Band gap, density and volume per atom for crystals that contain magnesium

For 12 crystals that contain magnesium, the band gap, density and volume per atom were calculated in VASP 6.6.1 with optB88-vdW. The results are tabulated here.

```
crystal	band gap (eV)	density (g/cm³)	volume per atom (Å³)
MgTe (P4_2/mnm)	2.35	3.6	35.360
MgPb3 (Cu3Au type)	0.00	9.2	29.259
MgSe (P4_2/mnm)	2.54	3.1	27.631
MgZnTe2 (P4/mmm)	0.00	5.6	25.447
MgS (P4_2/mnm)	3.37	2.0	23.696
Mg2Pt (antifluorite)	0.00	6.6	20.331
MgAg3 (Cu3Au type)	0.00	8.2	17.702
MgZnS2 (P4/mmm)	0.00	3.7	17.191
MgSb2O6 (C2/m)	1.11	5.3	12.603
MgO (P4_2/mnm)	3.55	2.7	12.496
MgCu3O4 (P4/mmm)	0.00	6.1	9.486
MgGeO3 (Cmcm)	2.47	5.1	9.447
```

The highest density belongs to MgPb3, at 9.2 g/cm³. The lowest density belongs to MgS, at 2.0 g/cm³. In most cases, the density is lower where the band gap is larger. MgSb2O6 runs against this: its band gap is larger than that of MgZnS2 (1.11 eV against 0.00 eV), yet its density is higher (5.3 g/cm³ against 3.7 g/cm³).